Listed below are the volume per atom, minimum direct gap and effective hole mass of 8 crystals that contain lanthanum, each computed at the PBE level with the unnamed code.

\begin{tabular}{lrrr}
\hline
crystal & volume per atom (Å³) & minimum direct gap (eV) & hole mass (mₑ) \\
\hline
LaScTa2Se8 (Cm) & 28.5 & 0.7 & 2.44 \\
Cs3La3Si2Cl4 (Cc) & 39.2 & 0.8 & 2.20 \\
La4N3F3 (P2/m) & 18.1 & 1.2 & 1.61 \\
LaYSc2O6 (P4/mmm) & 13.2 & 2.6 & 0.72 \\
RbKLa2S4 (C2/m) & 30.4 & 2.8 & 0.82 \\
La2ScAlO6 (P4/mmm) & 12.3 & 3.0 & 0.75 \\
La2O3 (Ia-3) & 18.6 & 3.7 & 1.83 \\
KLaHf2O6 (C2/m) & 19.2 & 3.8 & 2.17 \\
\hline
\end{tabular}

The effective hole mass ranged from 0.72 mₑ for LaYSc2O6 to 2.44 mₑ for LaScTa2Se8. On the whole, the volume per atom and the effective hole mass rose together: crystals whose volume per atom was larger mostly also had a larger effective hole mass. The trend was broken by RbKLa2S4 and La2O3: although the volume per atom was larger for RbKLa2S4 (30.4 Å³) than for La2O3 (18.6 Å³), the effective hole mass of RbKLa2S4 was smaller, at 0.82 mₑ against 1.83 mₑ.